Below are 11 crystals of space group C2 with their transverse speed of sound, Young's modulus, volume per atom and longitudinal speed of sound. The values come from SevenNet-l3i5 calculations run in SevenNet 0.13.0.

| crystal | transverse speed of sound (km/s) | Young's modulus (GPa) | volume per atom (Å³) | longitudinal speed of sound (km/s) |
|---|---|---|---|---|
| TaNbCN | 3.6 | 365.0 | 11.4 | 6.81 |
| ScInSiGeO7 | 3.5 | 142.3 | 12.6 | 6.87 |
| Si4GeSnO12 | 3.0 | 66.2 | 14.2 | 4.69 |
| LuYGe2O7 | 2.9 | 125.1 | 14.1 | 5.80 |
| Cu3Si2GeP6 | 2.7 | 75.0 | 18.4 | 5.74 |
| MgZn3Ge4O12 | 2.7 | 86.9 | 12.3 | 4.77 |
| Sc4Se2SO3 | 2.6 | 75.5 | 17.0 | 5.73 |
| Zn2Ge2AsP3 | 2.6 | 74.7 | 21.2 | 4.96 |
| Na2TaNbO6 | 2.2 | 66.0 | 14.1 | 4.53 |
| In4SeS5 | 1.9 | 47.7 | 23.5 | 4.29 |
| PtSn3Se2S6 | 1.9 | 45.3 | 24.2 | 3.35 |

As a rule here, the volume per atom is smaller in crystals whose Young's modulus is higher. Cu3Si2GeP6 and Na2TaNbO6 go against this. Although Cu3Si2GeP6 has the higher Young's modulus of the two (75.0 GPa and 66.0 GPa), its volume per atom of 18.4 Å³ is larger than the 14.1 Å³ of Na2TaNbO6.